The table below lists the band gap and effective electron mass of 9 crystals that contain hafnium, calculated with AM05 in VASP. The crystal structures had been relaxed with PBE before these calculations. Unlike the other columns, the mean atomic mass is taken from the formula rather than from any calculation.

\begin{tabular}{lrrr}
\hline
crystal & band gap (eV) & electron mass (mₑ) & mean atomic mass (u) \\
\hline
Hf3TiS8 (P-4m2) & 0.31 & 0.173 & 69.98 \\
Ba4Zr2Hf2S11O (I4/mmm) & 0.55 & 0.242 & 72.87 \\
Hf4SeS7 (R3m) & 0.50 & 0.295 & 84.78 \\
Zr2HfSiO8 (Pmm2) & 1.65 & 0.412 & 43.08 \\
Ba2ZrHfSO5 (Imma) & 2.41 & 0.515 & 65.64 \\
HfSi2O6 (C222) & 5.02 & 0.590 & 36.74 \\
HfTi2Pb3O9 (P4/mmm) & 1.59 & 0.728 & 69.32 \\
Zr2HfO6 (P-3m1) & 3.33 & 0.868 & 50.77 \\
Hf2SiN4 (Cc) & 2.23 & 1.433 & 63.01 \\
\hline
\end{tabular}

Crystals with a larger effective electron mass tend to have a larger band gap as well, although the trend is not strict. One departure from the trend: Hf2SiN4 has a larger effective electron mass than HfSi2O6 (1.433 mₑ versus 0.590 mₑ), while its band gap is smaller (2.23 eV versus 5.02 eV). HfTi2Pb3O9 and Ba2ZrHfSO5 form a further exception: HfTi2Pb3O9 has the larger effective electron mass (0.728 mₑ against 0.515 mₑ), yet its band gap of 1.59 eV is smaller than the 2.41 eV of Ba2ZrHfSO5. A mean effective electron mass of 0.306 mₑ is found for the 4 crystals that contain sulfur, compared with 0.806 mₑ for the remainder. Hf3TiS8 shows the smallest effective electron mass (0.173 mₑ), and Hf2SiN4 the largest (1.433 mₑ).